Calculated bulk modulus, linear thermal expansion coefficient at 300 K and entropy at 298 K for crystals of space group Pm-3m

This table lists the bulk modulus, linear thermal expansion coefficient at 300 K and entropy at 298 K of 15 crystals of space group Pm-3m, as calculated with PET-OMAD-S in UPET. The column for mean atomic mass is derived from the formula alone.

| crystal | bulk modulus (GPa) | linear thermal expansion at 300 K (×10⁻⁶/K) | mean atomic mass (u) | entropy at 298 K (J/(K·mol of atoms)) |
|---|---|---|---|---|
| Li8SeS3 | 38.56 | 26.4 | 19 | 21.5 |
| LuTi3H8 | 99.56 | 8.8 | 27 | 10.6 |
| Ti3AlC | 148.64 | 5.8 | 37 | 20.8 |
| CaCd3F8 | 102.16 | 18.1 | 44 | 27.1 |
| Sc4SeS3 | 103.94 | 11.1 | 44 | 26.8 |
| Ti3TaC4 | 259.14 | 7.0 | 47 | 14.5 |
| Sc3InN | 108.03 | 8.9 | 53 | 25.4 |
| Sr3CaS4 | 53.39 | 14.7 | 54 | 33.3 |
| K8TeSe3 | 16.50 | 36.1 | 56 | 45.8 |
| CdNi3C | 197.49 | 10.4 | 60 | 28.1 |
| RbK3Br4 | 14.78 | 41.1 | 65 | 50.6 |
| Y4SeS3 | 93.10 | 9.8 | 66 | 31.2 |
| Rb4Br3Cl | 14.71 | 42.9 | 77 | 53.1 |
| La4SeS3 | 102.62 | 15.5 | 91 | 37.1 |
| SrPb3Se4 | 47.06 | 21.0 | 128 | 49.7 |

- Where the linear thermal expansion coefficient at 300 K is larger, the bulk modulus tends to be lower.
- One exception is Sc4SeS3: its linear thermal expansion coefficient at 300 K is larger than that of LuTi3H8 (11.1 ×10⁻⁶/K against 8.8 ×10⁻⁶/K), yet its bulk modulus is higher (103.94 GPa against 99.56 GPa).
- Similarly, the linear thermal expansion coefficient at 300 K of La4SeS3 (15.5 ×10⁻⁶/K) is larger than that of Y4SeS3 (9.8 ×10⁻⁶/K), and yet the bulk modulus of La4SeS3, 102.62 GPa, is higher than the 93.10 GPa of Y4SeS3.
- The series Sc4SeS3 103.94 GPa, Y4SeS3 93.10 GPa, La4SeS3 102.62 GPa changes one element down a group, yet the bulk modulus does not move steadily either way.
- A mean bulk modulus of 201.76 GPa is found for the 3 crystals that contain carbon, against 66.20 GPa for the others.
- Of all entries, Ti3TaC4 has the highest bulk modulus, at 259.14 GPa, and Rb4Br3Cl the lowest, at 14.71 GPa.